For 9 crystals with the fcc structure, the lattice parameter a and density were calculated with revPBE+D4 using VASP 6.6.1, and the table gives the results.

```
crystal  a (Å)  density (g/cm³)
Al        3.97              2.9
Ti        4.10              4.6
Zn        3.87              7.5
Sb        4.68              7.9
Nb        4.19              8.4
Cu        3.56              9.4
Rh        3.77             12.7
W         4.01             18.9
Au        4.09             19.1
```

Of all entries, Au reaches the highest density (19.1 g/cm³) and Al the lowest (2.9 g/cm³). No clear link between the lattice parameter a and the density appears in these data. For Ti, the lattice parameter a is 4.10 Å and the density 4.6 g/cm³. For Au, these are 4.09 Å and 19.1 g/cm³, close in the first but not in the second.